# Calculated values of band gap, ionisation energy and electron affinity for films that contain selenium

The table lists the band gap, ionisation energy and electron affinity of 6 films that contain selenium, calculated with PBEsol in CP2K. The geometries came from an earlier relaxation with HSE06.

```
crystal            crystal structure    film  band gap (eV)  ionisation energy (eV)  electron affinity (eV)
SrAlGaSe4(100)                P4/nbm  15.3 Å           1.89                     6.1                    4.25
CdHg2Se2S(100)                Cmc2_1  12.8 Å           0.77                     5.5                    4.72
ZnAl4As4Se(11-20)                R3m   8.0 Å           1.25                     5.3                    4.04
Cd4HgTe4Se(100)                 Imm2   9.1 Å           1.27                     5.3                    3.99
ZnCd4Te4Se(100)                I-4m2   9.0 Å           1.35                     5.2                    3.88
La2SeNF(110)                    C2/m  11.4 Å           1.92                     4.5                    2.60
```

Of all entries, La2SeNF(110) gave the largest band gap (1.92 eV) and CdHg2Se2S(100) the smallest (0.77 eV). Where the electron affinity was larger, the band gap was usually smaller. An exception appeared between SrAlGaSe4(100) and Cd4HgTe4Se(100). The electron affinity was 4.25 eV for SrAlGaSe4(100) and 3.99 eV for Cd4HgTe4Se(100), but the band gap was 1.89 eV and 1.27 eV, so the band gap of SrAlGaSe4(100) was larger. The 3 crystals that contain cadmium had a mean band gap of 1.13 eV. The others had a mean of 1.69 eV.